## Results for crystals that contain barium: Grüneisen parameter and mean nearest-neighbour distance

Below are 14 crystals that contain barium with their Grüneisen parameter and mean nearest-neighbour distance. All values were calculated with PET-OMAD-S using UPET 0.3.1.

| crystal | Grüneisen parameter at 300 K | mean nearest-neighbour distance (Å) |
|---|---|---|
| BaAlSiH (P3m1) | 1.2 | 2.142 |
| Ba2Mg4Sb3As (Cm) | 1.3 | 2.915 |
| BaTaO3 (cubic perovskite) | 1.3 | 2.206 |
| BaMg2SbAs (C2/m) | 1.3 | 2.873 |
| Ba4Se3S (Pm-3m) | 1.5 | 3.255 |
| BaFe2P2 (I4/mmm) | 1.6 | 2.403 |
| Ba2PCl (R-3m) | 1.6 | 3.196 |
| Ba3SrCl8 (Pm-3m) | 1.7 | 3.056 |
| BaSr3F8 (Pm-3m) | 1.7 | 2.522 |
| BaFe2As2 (I4/mmm) | 1.8 | 2.508 |
| Ba2ZnTeO6 (Fm-3m) | 2.0 | 2.186 |
| BaSrCl4 (P4/mmm) | 2.1 | 3.035 |
| BaO (rock salt) | 2.1 | 2.755 |
| BaO2 (I4/mmm) | 2.7 | 1.867 |

For this set, the Grüneisen parameter and the mean nearest-neighbour distance look largely unrelated. The mean Grüneisen parameter is 2.0 across the 4 crystals that contain oxygen, compared with 1.6 across the others.